# A comparison of energy above the bulk, band gap and electron affinity across sheets that contain nitrogen

This table collects calculated energy above the bulk, band gap and electron affinity for 8 sheets that contain nitrogen. The calculations were carried out in GPAW 26.7.0 with PBE+D3(BJ).

```
crystal             form  energy above the bulk (J/m²)  band gap (eV)  electron affinity (eV)
ZrBrN           2 layers                           0.3          1.833                    4.57
ZrSnN2Cl2   single layer                           0.3          1.407                    5.66
HfBrN           2 layers                           0.3          2.121                    3.97
ZrHf3N4Cl4  single layer                           0.3          2.225                    4.44
ZrHfN2Cl2       2 layers                           0.3          2.040                    4.54
TiBrN           2 layers                           0.3          0.615                    5.62
BiAsN2F2    single layer                           0.3          2.336                    3.70
In2NCl          2 layers                           0.4          1.026                    4.76
```

Broadly speaking, the band gap falls as the electron affinity rises, though there are some exceptions. ZrSnN2Cl2 goes against this. Its electron affinity is larger than that of TiBrN (5.66 eV against 5.62 eV), yet its band gap is larger (1.407 eV against 0.615 eV).

With nearly equal electron affinity, 5.66 eV for ZrSnN2Cl2 and 5.62 eV for TiBrN, the two crystals still have a clearly different band gap, 1.407 eV and 0.615 eV. The electron affinity is largest for ZrSnN2Cl2, at 5.66 eV, and smallest for BiAsN2F2, at 3.70 eV.